# Calculated density of states near the Fermi level and work function for films with (100) faces

The table below lists the density of states near the Fermi level and work function of 14 films with (100) faces, all calculated with r2SCAN in the unnamed code.

```
crystal,crystal structure,film,DOS within 0.2 eV of the Fermi level (states/eV per atom),work function (eV)
Ti5WC6(100),C2/m,12.8 Å,0.2,4.00
Ti3MoSi2C6(100),C2,9.7 Å,0.2,3.90
ZnGaCuIr(100),–,"10 Å, Cu at the surface",0.3,4.53
LaRhSi3(100),I4mm,6.4 Å,0.4,3.88
Ti3CN2(100),C2/m,4.5 Å,0.4,3.74
NiPdSi2(100),Pmn2_1,6.8 Å,0.4,4.67
PdPtGe2(100),Pmn2_1,7.3 Å,0.4,4.68
Al5Cu3Ru2(100),C2/m,6.1 Å,0.4,4.59
ZrSi(100),Pnma,6.9 Å,0.5,2.62
FeCo(100),–,"8 Å, Fe at the surface",0.5,3.77
BaSi(100),Cmcm,12.3 Å,0.6,3.06
TaNbAsP(100),Imm2,8.4 Å,0.6,4.75
TiMo8(100),I4/mmm,9.4 Å,0.7,4.11
Zr2TaGe2(100),P4/mbm,10.4 Å,0.8,3.79
```

As far as this table goes, the work function doesn't follow the density of states near the Fermi level in any consistent way. At the top end for work function is TaNbAsP(100) with 4.75 eV. At the bottom is ZrSi(100) with 2.62 eV. The mean work function is 3.63 eV among the 5 crystals that contain silicon and 4.22 eV among the remaining ones.